### Computed surface energy and work function of films that contain silicon

Below are the surface energy and work function of 10 films that contain silicon, all calculated with r2SCAN in GPAW.

```
crystal,crystal structure,film,surface energy (J/m²),work function (eV)
RuMoSi(110),half-Heusler,6.1 Å,2.6,4.288
TiPdSi2(010),P2_1/m,7.0 Å,1.4,4.555
SrSi2(001),P4_132,9.7 Å,0.9,3.578
CoPtSiGe(010),Pmc2_1,12.1 Å,1.9,4.636
MoSi2(0001),P6_222,8.8 Å,2.1,4.072
VWSi4(010),Cmmm,11.7 Å,2.4,4.421
OsSi(001),P2_13,4.8 Å,2.7,5.032
Co2SiGe(001),P2_1,4.5 Å,2.0,4.643
HfTa2Si6(001),C222,6.6 Å,2.5,4.110
CoNiSi4(100),Pmmn,7.5 Å,1.7,5.097
```

In terms of surface energy, the range runs from 0.9 J/m² for SrSi2(001) up to 2.7 J/m² for OsSi(001). For these crystals, the surface energy does not follow the work function in any obvious way.